## Calculated volume per atom, band gap, formation energy and density for a set of crystals of space group I4_122

For 6 crystals of space group I4_122, the volume per atom, band gap, formation energy and density were computed with r2SCAN in VASP. The table shows them.

```
crystal  volume per atom (Å³)  band gap (eV)  formation energy (eV/atom)  density (g/cm³)
CdBi2                    35.0          0.000                       0.048            8.394
HgAs2                    26.1          0.000                       0.025            7.426
CdAs2                    25.5          0.615                      -0.152            5.703
CdP2                     22.4          0.980                      -0.175            4.304
PdPtS2                   18.8          0.161                      -0.512            8.094
NiCuO2                   10.2          0.000                      -0.911            6.261
```

Sorted by formation energy, the crystals stand in exactly the same order as sorted by volume per atom.